# Computed density, minimum direct gap and mean nearest-neighbour distance for a set of crystals that contain aluminium

The following table holds results for 18 crystals that contain aluminium, namely their density, minimum direct gap and mean nearest-neighbour distance. These were computed with r2SCAN in the unnamed code.

```
crystal        structure  density (g/cm³)  minimum direct gap (eV)  mean nearest-neighbour distance (Å)
Al3Ga2InAs6         P31m            4.588                     1.27                                 2.47
AlIn2P3             P3m1            4.043                     1.68                                 2.46
AlInBAs3            Imm2            4.907                     0.48                                 2.34
AlGa4InN6             Cm            5.905                     2.11                                 1.93
KAl4IO6           P6/mmm            2.494                     2.43                                 2.00
AlGaIn2N4             Pm            6.081                     1.29                                 1.97
Al4GaSb5            Imm2            4.449                     1.50                                 2.67
MgAlPO5           P2_1/c            2.717                     5.96                                 1.64
Sc3AlInN5             Cm            5.214                     1.81                                 2.17
Al4In4Sb3AsP4        R3m            4.407                     0.69                                 2.47
AlInCu2O4           C2/m            5.866                     1.50                                 1.89
Sc3AlO6               R3            3.969                     5.03                                 1.97
AlGa3As3P           Pmm2            4.609                     1.47                                 2.43
TiAlCN              P3m1            3.799                     0.97                                 2.00
Al2SiO5             C2/c            3.992                     6.90                                 1.78
AlIn3O6               R3            6.735                     2.54                                 1.99
AlBO3               R-3c            3.601                     6.96                                 1.49
Sc3AlN4            Pm-3m            4.213                     0.81                                 2.21
```

At 2.67 Å, the mean nearest-neighbour distance of Al4GaSb5 is the largest in this set, while AlBO3 has the smallest mean nearest-neighbour distance, 1.49 Å. In this table, a larger mean nearest-neighbour distance mostly goes along with a smaller minimum direct gap. This does not hold for AlIn2P3 and TiAlCN. Although AlIn2P3 has the larger mean nearest-neighbour distance of the two (2.46 Å against 2.00 Å), its minimum direct gap is larger, at 1.68 eV against 0.97 eV. Al4GaSb5 and Sc3AlN4 also depart from the tendency: the mean nearest-neighbour distance is larger for Al4GaSb5 (2.67 Å) than for Sc3AlN4 (2.21 Å), whereas the minimum direct gap is larger for Al4GaSb5 (1.50 eV) than for Sc3AlN4 (0.81 eV). A similar mean nearest-neighbour distance does not mean a similar minimum direct gap here. The mean nearest-neighbour distance is 2.00 Å for KAl4IO6 and 1.97 Å for Sc3AlO6, while the minimum direct gap is 2.43 eV and 5.03 eV.

Whether each of these crystals can be made is not something these calculations show, and some exist only on paper.